### Exercise: volume per atom and density of crystals that contain tantalum

The volume per atom and density of 9 crystals that contain tantalum are given below. These values come from calculations with r2SCAN+rVV10 in VASP 6.6.1. One column is not a calculated result. The mean atomic mass follows from the formula of each crystal.

<table>
<tr><th>crystal</th><th>structure</th><th>mean atomic mass (u)</th><th>volume per atom (Å³)</th><th>density (g/cm³)</th></tr>
<tr><td>TaN</td><td>zinc blende</td><td>97.48</td><td>13.25</td><td>12.2</td></tr>
<tr><td>TaSnPbC</td><td>P3m1</td><td>129.72</td><td>21.02</td><td>10.2</td></tr>
<tr><td>TaNb3As2N2</td><td>Cm</td><td>79.69</td><td>14.24</td><td>9.3</td></tr>
<tr><td>TaSi2</td><td>P6_222</td><td>79.04</td><td>14.38</td><td>9.1</td></tr>
<tr><td>TaSe2</td><td>R3m</td><td>112.96</td><td>22.32</td><td>8.4</td></tr>
<tr><td>Ta2WMoSe8</td><td>Pmm2</td><td>106.12</td><td>21.54</td><td>8.2</td></tr>
<tr><td>TaWSe2S2</td><td>P-6m2</td><td>97.81</td><td>20.09</td><td>8.1</td></tr>
<tr><td>TaWMo2Si8</td><td>Cmm2</td><td>65.11</td><td>13.60</td><td>7.9</td></tr>
<tr><td>TaNbTeSe3</td><td>P3m1</td><td>106.39</td><td>23.70</td><td>7.5</td></tr>
</table>

Next we compare the volume per atom with the mean atomic mass. Crystals with a larger volume per atom mostly have a higher mean atomic mass as well. An exception to the trend: TaSi2 has a larger volume per atom than TaN (14.38 Å³ against 13.25 Å³), but a lower mean atomic mass (79.04 u against 97.48 u). Of the crystals in the table, 4 contain selenium. Their average volume per atom is 21.91 Å³. For the remaining crystals the average is 15.30 Å³.